For 12 crystals that contain oxygen, the band gap, net spin moment per atom and density were calculated with r2SCAN, using the unnamed code, and are given in the following table. No calculation enters the mean atomic mass, which is given by the formula of each crystal.

```
crystal                    band gap (eV)  net moment per atom (μB)  mean atomic mass (u)  density (g/cm³)
GdY3Sc4O12 (Pm)                      4.7                     0.350                  39.8             5.36
GdScO3 (Pnma)                        4.4                     1.400                  50.0             6.64
La2MgMnO6 (R-3)                      2.9                     0.300                  45.3             6.46
NiO (R-3m)                           2.4                     0.000                  37.3             6.88
La2ScFeO6 (R-3)                      1.5                     0.500                  47.5             6.19
Ga2CoO4 (spinel)                     1.5                     0.429                  37.5             6.01
BaCaRu2O6 (Fm-3m)                    0.0                     0.417                  47.6             6.37
SrFeO3 (cubic perovskite)            0.0                     0.784                  38.3             5.67
CaYFe2O5 (P4/mmm)                    0.0                     0.938                  35.6             4.96
Ti3VO8 (P2/m)                        0.0                     0.083                  26.9             4.34
Ba2FeMoO6 (Fm-3m)                    0.0                     0.400                  52.2             6.62
RuPbO3 (Imma)                        0.0                     0.393                  71.3             9.56
```

A higher mean atomic mass goes, as a rule, with a higher density. A counterexample is provided by La2ScFeO6 and NiO. The mean atomic mass is 47.5 u for La2ScFeO6 and 37.3 u for NiO, so that of La2ScFeO6 is higher. The density is 6.19 g/cm³ for La2ScFeO6 and 6.88 g/cm³ for NiO, so that of La2ScFeO6 is lower.

Density equals mean atomic mass over volume per atom. The volume per atom is 12.72 Å³ for La2ScFeO6 and 9.01 Å³ for NiO, and the larger volume of La2ScFeO6 more than compensates for its heavier atoms. That is why La2ScFeO6 is the less dense crystal. The highest density in the table belongs to RuPbO3, with 9.56 g/cm³, and the lowest to Ti3VO8, with 4.34 g/cm³.